### Films that contain oxygen: electron affinity and band gap

The following table brings together 8 films that contain oxygen, with electron affinity and band gap for each, as calculated with PBEsol in the program VASP 6.6.1. These calculations started from structures already relaxed with r2SCAN.

\begin{tabular}{lrrrr}
\hline
crystal & crystal structure & film & electron affinity (eV) & band gap (eV) \\
\hline
MgO(11-20) & wurtzite & 9.9 Å & 2.51 & 3.1 \\
LiTaO3(11-20) & R3c & 7.8 Å & 3.92 & 3.1 \\
SiGeO4(100) & Cmmm & 12.3 Å & 5.10 & 2.9 \\
BaZrO3(100) & I4/mcm & 11.9 Å & 2.47 & 3.5 \\
PbSbAsO6(11-20) & P312 & 10.4 Å & 4.57 & 2.6 \\
HfSnO4(100) & Cmmm & 10.1 Å & 6.13 & 1.2 \\
HfGeO4(100) & Cmmm & 6.5 Å & 6.29 & 1.8 \\
Y2ScAlO6(11-20) & P-6m2 & 7.1 Å & 1.91 & 3.2 \\
\hline
\end{tabular}

Broadly speaking, a larger band gap goes hand in hand with a smaller electron affinity in this table. SiGeO4(100) and PbSbAsO6(11-20) go against the tendency: SiGeO4(100) has the larger band gap of the two (2.9 eV against 2.6 eV), while its electron affinity is larger (5.10 eV against 4.57 eV).